**Crystals of space group R-3 that contain selenium: mean nearest-neighbour distance, density and lattice parameter c**

We calculated the mean nearest-neighbour distance, density and lattice parameter c of 7 crystals of space group R-3 that contain selenium with GFN1-xTB. The runs were done in tblite 0.8.0. The table shows the results. The calculations do not give the mean atomic mass. The formula does.

| crystal | mean nearest-neighbour distance (Å) | density (g/cm³) | c (Å) | mean atomic mass (u) |
|---|---|---|---|---|
| LiMo6Se8 | 2.62 | 6.55 | 11.3433 | 81.0 |
| NaMo6Se8 | 2.63 | 6.73 | 11.5720 | 82.0 |
| TlMo6Se8 | 2.67 | 6.80 | 12.1703 | 94.1 |
| Mo6SbSe8 | 2.64 | 6.98 | 11.7509 | 88.6 |
| InMo6Se8 | 2.60 | 7.36 | 11.7688 | 88.2 |
| PdPt3Se8 | 2.40 | 9.24 | 10.6231 | 110.3 |
| LiW6Se8 | 2.54 | 9.85 | 11.1389 | 116.1 |

- The lattice parameter c and the mean nearest-neighbour distance tend to rise together. A larger lattice parameter c mostly goes with a larger mean nearest-neighbour distance.
- One exception is InMo6Se8. It has a larger lattice parameter c than NaMo6Se8 (11.7688 Å against 11.5720 Å), but a smaller mean nearest-neighbour distance (2.60 Å against 2.63 Å).
- The lattice parameter c ranges from 10.6231 Å for PdPt3Se8 to 12.1703 Å for TlMo6Se8.